# The density, formation energy, density of states near the Fermi level and lattice parameter a of crystals of space group P4mm that contain nitrogen

For this report, the density, formation energy, density of states near the Fermi level and lattice parameter a of 8 crystals of space group P4mm that contain nitrogen were calculated with HSE06 using the unnamed code, and the results are collected in the following table.

| crystal | density (g/cm³) | formation energy (eV/atom) | DOS within 0.2 eV of the Fermi level (states/eV per atom) | a (Å) |
|---|---|---|---|---|
| HfTiCN | 9.6 | −1.411 | 0.180 | 3.139 |
| Zr2Nb2CN3 | 7.7 | −1.353 | 0.283 | 3.171 |
| Hf2Nb2CN3 | 11.0 | −1.336 | 0.274 | 3.156 |
| Ti2Nb2CN3 | 6.9 | −1.325 | 0.318 | 3.059 |
| TiNbCN | 6.7 | −1.163 | 0.347 | 3.080 |
| TiVCN | 5.7 | −1.114 | 0.325 | 2.957 |
| Nb2V2CN3 | 7.3 | −0.873 | 0.534 | 3.030 |
| TiMoCN | 7.2 | −0.710 | 0.405 | 3.019 |

Crystals with a higher formation energy tend to have a smaller lattice parameter a, although this is a general tendency and not a strict rule. When Zr2Nb2CN3 and HfTiCN are compared, the tendency is reversed: Zr2Nb2CN3 has the higher formation energy, −1.353 eV/atom against −1.411 eV/atom, yet its lattice parameter a is larger, 3.171 Å against 3.139 Å. The series Ti2Nb2CN3 3.059 Å, Zr2Nb2CN3 3.171 Å, Hf2Nb2CN3 3.156 Å shows no steady trend in lattice parameter a as one element is replaced by the next one down its group. Taking only the 5 crystals that contain titanium, the mean lattice parameter a is 3.051 Å, while for the remaining crystals it is 3.119 Å. Of all the crystals in the table, Zr2Nb2CN3 has the largest lattice parameter a at 3.171 Å, while TiVCN has the smallest lattice parameter a at 2.957 Å.